Crystals with the cubic perovskite structure and their calculated minimum direct gaps

In a series of VASP calculations with HSE03, the minimum direct gaps were determined for 7 crystals with the cubic perovskite structure, and the table summarizes the outcome. All calculations start from crystal structures that had been relaxed beforehand with PBEsol. The mean atomic mass is included for comparison. It follows from the formula and is not an outcome of the calculations.

| crystal | mean atomic mass (u) | minimum direct gap (eV) |
|---|---|---|
| HfPbO3 | 87 | 3.339 |
| SnPbO3 | 75 | 3.950 |
| PbZrO3 | 69 | 3.295 |
| BaSnO3 | 61 | 2.779 |
| SrTiO3 | 37 | 3.460 |
| KNbO3 | 36 | 3.092 |
| KMgF3 | 24 | 9.528 |

Sorting the crystals by mean atomic mass does not bring their minimum direct gap into any recognizable order. Of all the crystals listed, KMgF3 shows the largest minimum direct gap (9.528 eV) and BaSnO3 the smallest (2.779 eV).